The table below lists the degree of spin polarisation near the Fermi level and Fermi velocity of 17 crystals that contain platinum, all calculated with r2SCAN+rVV10 in VASP. A prior relaxation with PBEsol fixes the crystal structures used here.

```
crystal      structure  degree of spin polarisation (%)  mean Fermi velocity (×10⁵ m/s)
NiCuPt    half-Heusler                             77.8                             2.3
AlFePtRh          Pmmm                             72.8                             3.3
CoNiPt            P3m1                             69.2                             3.8
Fe2CoPt           Pmmm                             67.3                             3.5
CoNi2Pt           Pmmm                             66.8                             3.2
AlCo2Pt           Pmmm                             61.1                             2.8
Co2NiPt         P4/mmm                             60.2                             4.0
NiPdPt            P3m1                             57.5                             4.7
FePt              R-3m                             53.8                             4.9
Fe2NiPt           Cmmm                             51.7                             4.9
Fe2NiPt           Pmmm                             50.1                             4.8
MnFePdPt          P4mm                             48.1                             5.3
MnFeNiPt          P4mm                             47.5                             4.9
FePt3       Cu3Au type                             23.9                             4.3
MnAgPtPb         F-43m                             15.3                             7.6
CoCuPtRu          P4mm                             15.1                             3.4
MnAgPtGe         F-43m                              2.1                             7.1
```

Between MnAgPtGe, at 2.1 %, and NiCuPt, at 77.8 %, lie the degrees of spin polarisation near the Fermi level of all the other crystals. Crystals with a higher degree of spin polarisation near the Fermi level mostly have a lower Fermi velocity.

Compare FePt with CoCuPtRu. The degree of spin polarisation near the Fermi level is higher for FePt, 53.8 % against 15.1 %, and still the Fermi velocity of FePt is higher: 4.9 ×10⁵ m/s against 3.4 ×10⁵ m/s. Another exception involves Fe2NiPt (Cmmm) and FePt3. The degree of spin polarisation near the Fermi level of Fe2NiPt (Cmmm) is higher, at 51.7 % compared with 23.9 %, but its Fermi velocity is higher: 4.9 ×10⁵ m/s versus 4.3 ×10⁵ m/s.